# Band gap, surface energy and electron affinity for a set of films that contain lithium

The table lists the band gap, surface energy and electron affinity of 8 films that contain lithium, calculated with PBE in Quantum ESPRESSO.

\begin{tabular}{lrrrrr}
\hline
crystal & crystal structure & film & band gap (eV) & surface energy (J/m²) & electron affinity (eV) \\
\hline
LiInO2(001) & I4\_1/amd & 9.5 Å & 1.1 & 0.7 & 4.15 \\
Cs2LiCl3(110) & Cmcm & 8.4 Å & 4.3 & 0.1 & 0.99 \\
Li4WO4(101) & I4/m & 5.9 Å & 1.4 & 0.4 & 2.27 \\
Li2CdSiGe2(11-20) & R3m & 4.3 Å & 0.5 & 0.4 & 3.46 \\
Li2O(110) & antifluorite & 14.7 Å & 3.4 & 0.9 & 1.45 \\
Li2SnN2(10-11) & P-3m1 & 5.1 Å & 1.1 & 0.7 & 2.70 \\
LiBO2(110) & I-42d & 8.9 Å & 5.5 & 0.7 & 1.02 \\
Li2ZnCdP2(11-20) & R3m & 4.2 Å & 1.4 & 0.5 & 2.79 \\
\hline
\end{tabular}

On the whole, the electron affinity and the band gap move in opposite directions, with a larger electron affinity mostly matching a smaller band gap. LiInO2(001) and Li2CdSiGe2(11-20) run against this tendency. LiInO2(001) has the larger electron affinity of the two (4.15 eV against 3.46 eV), yet its band gap is larger (1.1 eV against 0.5 eV).